The table below lists the formation energy, mean nearest-neighbour distance and density of 9 crystals of space group Imma that contain carbon, calculated with PET-OMat-S in UPET 0.3.1. The mean atomic mass is not a result of the calculations but follows directly from the formula.

| crystal | formation energy (eV/atom) | mean nearest-neighbour distance (Å) | density (g/cm³) | mean atomic mass (u) |
|---|---|---|---|---|
| Hf2CN | -1.4716 | 2.29 | 13.132 | 95.75 |
| ZrHfC2 | -0.9581 | 2.33 | 9.532 | 73.43 |
| TiTaC2 | -0.8213 | 2.20 | 9.767 | 63.21 |
| Nb2CN | -0.7645 | 2.19 | 7.769 | 52.96 |
| NbVC2 | -0.4345 | 2.15 | 6.758 | 41.97 |
| TiNbC2 | -0.7295 | 2.20 | 6.311 | 41.20 |
| SiGeC | 0.6605 | 2.04 | 4.152 | 37.58 |
| Si5C2 | 0.3239 | 1.89 | 2.045 | 23.49 |
| Si2C | 0.4464 | 1.83 | 3.013 | 22.73 |

Of all entries, Hf2CN has the highest density (13.132 g/cm³) and Si5C2 the lowest (2.045 g/cm³). There is a tendency for the mean atomic mass to be higher where the density is higher. This does not hold for TiTaC2 and ZrHfC2. The density of TiTaC2 is higher (9.767 g/cm³ against 9.532 g/cm³), while its mean atomic mass is lower (63.21 u against 73.43 u). Taking only the 3 crystals that contain silicon, the mean density comes to 3.070 g/cm³. The remaining crystals give 8.878 g/cm³.